Data brief on crystals of space group C2/m that contain sulfur: formation energy and lattice parameter c

I ran PBE calculations in ABINIT on 6 crystals of space group C2/m that contain sulfur, and the table below collects their formation energy and lattice parameter c. I took the mean atomic mass from the formula, not from the calculations.

| crystal | formation energy (eV/atom) | c (Å) | mean atomic mass (u) |
|---|---|---|---|
| HfTiSn2S8 | −0.8378 | 7.168 | 60.0 |
| Zr2PtSnS8 | −0.8841 | 7.347 | 62.7 |
| Li2ScAsS4 | −1.1822 | 6.438 | 32.7 |
| Li2ScSbS4 | −1.2215 | 6.670 | 38.6 |
| Li2ScBiS4 | −1.2520 | 6.800 | 49.5 |
| Li2YScS4 | −1.8285 | 6.617 | 34.5 |

Every crystal holds the same place whether I sort by lattice parameter c or by mean atomic mass. I see a steady rise of the lattice parameter c in the series Li2ScAsS4 6.438 Å, Li2ScSbS4 6.670 Å, Li2ScBiS4 6.800 Å, where one element moves down its group. I find the largest lattice parameter c for Zr2PtSnS8 (7.347 Å) and the smallest for Li2ScAsS4 (6.438 Å).

Whether each crystal here can actually be made is beyond what these calculations show. Some exist only on paper.